The table below lists the lattice parameter a and formation energy of 14 crystals of space group P3m1 that contain carbon, calculated with r2SCAN in VASP. From calculations alone, it cannot be told whether all of these crystals can be made, and a number of them exist only on paper.

```
crystal      a (Å)  formation energy (eV/atom)
Si3C        3.4042                        0.28
Si5Ge2C3    3.3515                        0.26
GePbC2      3.2970                        0.99
Ti2VSiC4    3.2397                       −0.22
ZrSi2C3     3.2332                       −0.15
HfSi2C3     3.2290                       −0.20
ZrTa5Ge3C3  3.2263                        0.09
ZrNbC       3.2133                       −0.64
WGeC2       3.1861                        0.55
HfTiSi4C6   3.1818                       −0.23
TiSi2C3     3.1547                       −0.27
NbWC        3.0957                       −0.36
TiWC        3.0007                       −0.55
Ti3V3Al2C4  2.9983                       −0.78
```

A larger lattice parameter a tends to go with a higher formation energy, although the relation is not strict. Compared with WGeC2, Ti2VSiC4 has a larger lattice parameter a (3.2397 Å versus 3.1861 Å) but a lower formation energy (−0.22 eV/atom versus 0.55 eV/atom), contrary to the general pattern. The formation energy of WGeC2 is 0.55 eV/atom, that of HfTiSi4C6 is −0.23 eV/atom, even though their lattice parameter a is nearly identical (3.1861 Å and 3.1818 Å).